### Elastic constant C13, elastic constant C33 and minimum direct gap across crystals that contain gallium, calculated values

Below are the elastic constant C13, elastic constant C33 and minimum direct gap for 19 crystals that contain gallium. All values come from LDA calculations that I ran in CP2K. I cannot judge from these calculations whether each of these crystals can be made. Some exist only as calculated structures on paper.

\begin{tabular}{lrrr}
\hline
crystal & C13 (GPa) & C33 (GPa) & minimum direct gap (eV) \\
\hline
GaIn3Se4 (P3m1) & 12.3 & 37 & 0.25 \\
GaInTeSe (P3m1) & 13.5 & 32 & 0.28 \\
Ga2PN (P-4m2) & 97.1 & 173 & 0.53 \\
AlGaAg2Se4 (I-4) & 57.8 & 79 & 0.57 \\
GaBP2 (P-4m2) & 74.9 & 239 & 0.60 \\
Al2GaSbP2 (P3m1) & 37.4 & 152 & 0.63 \\
GaSe (R3m) & 12.4 & 29 & 0.72 \\
Al2GaIn3P6 (P3m1) & 43.5 & 156 & 0.75 \\
GaSe (P6\_3/mmc) & 10.5 & 34 & 0.79 \\
AgGaS2 (I-42d) & 68.5 & 93 & 0.81 \\
GaInS2 (P6\_3mc) & 13.9 & 45 & 0.89 \\
GaBSbP (P3m1) & 27.0 & 250 & 0.92 \\
AlGaInN3 (P3m1) & 93.7 & 381 & 0.95 \\
Ga2PBr (R3m) & 11.2 & 36 & 1.38 \\
GaN (P-6m2) & 26.8 & 35 & 1.80 \\
ZnAlGaSe4 (I-4) & 37.1 & 75 & 1.84 \\
ScGaIn2O6 (R3) & 131.2 & 253 & 2.59 \\
Al3GaH12 (R-3m) & 9.9 & 88 & 2.95 \\
Zn2GaPN4 (I-4) & 165.0 & 293 & 3.19 \\
\hline
\end{tabular}

Zn2GaPN4 has the highest elastic constant C13 in the table, at 165.0 GPa, and Al3GaH12 the lowest elastic constant C13, at 9.9 GPa. Elastic constant C33 and elastic constant C13 broadly move together. Most crystals with a higher elastic constant C33 also have a higher elastic constant C13. Not every crystal fits. Compared with GaN, Al3GaH12 has a higher elastic constant C33 (88 GPa versus 35 GPa) but a lower elastic constant C13 (9.9 GPa versus 26.8 GPa).